For 10 crystals of the Cu3Au type, the lattice parameter a, Fermi velocity and density were calculated in SIESTA at the PBE level and are listed below. The column for mean atomic mass follows from each formula and is not an output of the calculations.

```
crystal  mean atomic mass (u)  a (Å)  mean Fermi velocity (×10⁵ m/s)  density (g/cm³)
CoCu3                    62.4  3.607                             2.2              8.8
HfAg3                   125.5  4.246                             3.3             10.9
GaPt3                   163.7  3.949                             3.4             17.7
LuPt3                   190.1  4.085                             3.9             18.5
CuPt3                   162.2  3.890                             3.9             18.3
Mg3Sc                    29.5  4.515                             4.3              2.1
ZnPt3                   162.7  3.928                             4.3             17.8
TaRu3                   121.0  3.901                             4.7             13.5
Cd3Ni                    99.0  4.129                             8.6              9.3
Au3Pd                   174.3  4.103                             8.7             16.8
```

The highest density in the table belongs to LuPt3 (18.5 g/cm³), the lowest to Mg3Sc (2.1 g/cm³). Density and mean atomic mass tend to rise together here, with some exceptions.

One exception: CuPt3 has the higher density (18.3 g/cm³ against 16.8 g/cm³ for Au3Pd), yet its mean atomic mass (162.2 u) is lower than that of Au3Pd (174.3 u). The lower density of Au3Pd despite its heavier atoms comes from the space they occupy, 17.267 Å³ per atom against 14.719 Å³ for CuPt3. Averaged over the 4 crystals that contain platinum, the density is 18.1 g/cm³, against 10.2 g/cm³ for the rest.